### Results for films that contain carbon: electron affinity, ionisation energy and band gap

The following table summarises the electron affinity, ionisation energy and band gap obtained so far for 9 films that contain carbon. Every value comes from a calculation with HSE06@PBE, run in GPAW 26.7.0. All calculations start from structures that had previously been relaxed with PBE.

| crystal | crystal structure | film | electron affinity (eV) | ionisation energy (eV) | band gap (eV) |
|---|---|---|---|---|---|
| SiPbC2(11-20) | P3m1 | 6.8 Å | 4.42 | 5.19 | 0.77 |
| Ag2CO3(001) | P2_1/m | 5.0 Å | 4.03 | 6.94 | 2.90 |
| SiSnC2(10-10) | P6_3mc | 5.8 Å | 4.02 | 5.09 | 1.07 |
| Si5PbC6(10-10) | P31m | 14.4 Å | 3.99 | 6.38 | 2.39 |
| Si3Pb2C5(100) | C2 | 3.7 Å | 3.45 | 4.40 | 0.96 |
| CaMgC4(010) | Cm | 5.5 Å | 2.94 | 6.61 | 3.68 |
| PbCO3(001) | Pnma | 4.3 Å | 2.12 | 6.97 | 4.85 |
| BaMgC2O6(11-20) | R-3m | 10.2 Å | 2.04 | 7.87 | 5.83 |
| SiC(10-10) | wurtzite | 13.4 Å, H-capped | 1.90 | 5.50 | 3.60 |

Looking across the table, the band gap and the ionisation energy mostly move together, so that a larger band gap usually comes with a higher ionisation energy. Against this trend, SiSnC2(10-10) combines a larger band gap than SiPbC2(11-20) (1.07 eV versus 0.77 eV) with an ionisation energy that is lower (5.09 eV versus 5.19 eV). The band gap ranges from 0.77 eV for SiPbC2(11-20) up to 5.83 eV for BaMgC2O6(11-20).